Using VASP at the PBEsol level, we calculated the formation energy, volume per atom and Debye temperature of 13 crystals of space group P-3m1. The results are tabulated below.

| crystal | formation energy (eV/atom) | volume per atom (Å³) | elastic Debye temperature (K) |
|---|---|---|---|
| Sn3Te2Se | -0.34 | 29.4 | 232 |
| CaMg2Sb2 | -0.72 | 27.9 | 287 |
| ZnPb2Te2S | -0.34 | 27.0 | 168 |
| SrAl2Si2 | -0.30 | 22.2 | 426 |
| Sc3AuRh2 | -0.88 | 17.2 | 282 |
| K3NaS2O8 | -1.97 | 14.5 | 376 |
| Al3NiCu | -0.42 | 14.0 | 579 |
| AlCo2Ge2 | -0.37 | 13.2 | 446 |
| Al3Co2Rh | -0.76 | 11.9 | 586 |
| Be2AlRh3 | -0.78 | 11.4 | 542 |
| Mg3ZnGe2O8 | -2.16 | 11.0 | 492 |
| Ta2NbC3 | -0.66 | 11.0 | 629 |
| HfW2C3 | -0.27 | 10.8 | 534 |

Crystals with a higher Debye temperature generally have a smaller volume per atom, although the trend is not without exceptions. Compare Al3NiCu with Mg3ZnGe2O8: the former has the higher Debye temperature, at 579 K against 492 K, but its volume per atom of 14.0 Å³ is larger than the 11.0 Å³ of Mg3ZnGe2O8. Of the crystals listed, Ta2NbC3 has the highest Debye temperature (629 K) and ZnPb2Te2S the lowest (168 K).